**Table of work function and mean nearest-neighbour distance for films with (11-20) faces**

For 7 films with (11-20) faces we computed the work function and mean nearest-neighbour distance with PBE in VASP 6.6.1, and the results are collected in the table.

<table>
<tr><th>crystal</th><th>crystal structure</th><th>film</th><th>work function (eV)</th><th>mean nearest-neighbour distance (Å)</th></tr>
<tr><td>Pt(11-20)</td><td>hcp</td><td>4.1 Å</td><td>5.279</td><td>2.6135</td></tr>
<tr><td>WN(11-20)</td><td>WC type</td><td>7.2 Å</td><td>4.528</td><td>2.1423</td></tr>
<tr><td>Ti(11-20)</td><td>–</td><td>9 Å, Ti at the surface</td><td>3.215</td><td>2.7612</td></tr>
<tr><td>ZrHfC2(11-20)</td><td>R-3m</td><td>8.3 Å</td><td>3.622</td><td>2.2533</td></tr>
<tr><td>Ag(11-20)</td><td>–</td><td>7 Å, Ag at the surface</td><td>4.276</td><td>2.8354</td></tr>
<tr><td>TiMoC(11-20)</td><td>P3m1</td><td>4.5 Å</td><td>3.534</td><td>2.0408</td></tr>
<tr><td>NiTe2(11-20)</td><td>CdI2 type</td><td>7.7 Å</td><td>4.645</td><td>2.5027</td></tr>
</table>

In this table the work function and the mean nearest-neighbour distance show no clear relation to each other.